Below are 15 crystals of space group C222 that contain oxygen. Their lattice parameter a and lattice parameter b come from calculations with CHGNet 0.3.0, run in the chgnet package.

```
crystal    a (Å)    b (Å)
TiSi2O6    5.172   9.4908
Si2GeO6    5.186   9.1340
ZrSi2O6    5.201   9.9877
Si2SnO6    5.214   9.7700
TiV3O8     5.356   9.6696
Ti3VO8     5.373   9.7081
HfTiV2O8   5.404  10.0542
HfTi3O8    5.456   9.9387
Ti3NbO8    5.470   9.7852
ZrHfGe2O8  5.472  10.2477
ZrHfTi2O8  5.538  10.2710
ZrHfMo2O8  5.645  10.6431
ZrHfTa2O8  5.685  10.3310
Y2TaNbO8   5.689  11.3140
Ti2GeO6    5.717   9.7196
```

On the whole, a larger lattice parameter b goes with a larger lattice parameter a in this table. A few crystals may not follow this. HfTiV2O8 and Ti2GeO6 go against this tendency. HfTiV2O8 has the larger lattice parameter b of the two (10.0542 Å and 9.7196 Å), but its lattice parameter a of 5.404 Å is smaller than that of Ti2GeO6, which is 5.717 Å.

It helps to look at a subset. Among the crystals, 4 contain silicon. Their mean lattice parameter a is 5.193 Å, against 5.528 Å for the remaining ones. The lattice parameter a is largest for Ti2GeO6 (5.717 Å) and smallest for TiSi2O6 (5.172 Å).